### Table of density and mean nearest-neighbour distance for crystals that contain yttrium

We calculate the density and mean nearest-neighbour distance of 15 crystals that contain yttrium with PBE, using VASP, and collect the results below.

| crystal | structure | density (g/cm³) | mean nearest-neighbour distance (Å) |
|---|---|---|---|
| Y3In2BN6 | P4mm | 6.058 | 1.9967 |
| YSc2Al3N6 | Cm | 4.277 | 2.0255 |
| LuYSc2O6 | I-42m | 5.994 | 2.1047 |
| Y2Sc2GaN5 | I4/mmm | 5.321 | 2.1788 |
| YSc4AlN6 | Pm | 4.500 | 2.1930 |
| LuYO3 | P3m1 | 7.833 | 2.2456 |
| YSc2In2N5 | I4/mmm | 6.186 | 2.2906 |
| Y2ScInN4 | I-4m2 | 6.010 | 2.3329 |
| YNbBe2Si2 | P-3m1 | 4.724 | 2.3798 |
| LuY2N3 | Immm | 7.612 | 2.4169 |
| YP2 | P6/mmm | 4.459 | 2.6178 |
| LiY2Zn8In | Pmmm | 6.111 | 2.6932 |
| Li6LaYBi4 | P2/m | 6.449 | 2.9000 |
| YAu2 | I4/mmm | 12.588 | 3.0045 |
| Y3Al2 | P4_2/mnm | 4.107 | 3.0062 |

At 12.588 g/cm³, the density of YAu2 is the highest in the set. Y3Al2 has the lowest, 4.107 g/cm³. We see no clear trend linking the mean nearest-neighbour distance to the density in these data. The 3 crystals that contain aluminium have a mean density of 4.295 g/cm³, the others 6.612 g/cm³. Similar mean nearest-neighbour distances, 3.0045 Å for YAu2 and 3.0062 Å for Y3Al2, go with distinct densities, 12.588 g/cm³ and 4.107 g/cm³.

PBE usually gives volumes slightly larger than measured ones, and so densities slightly too low.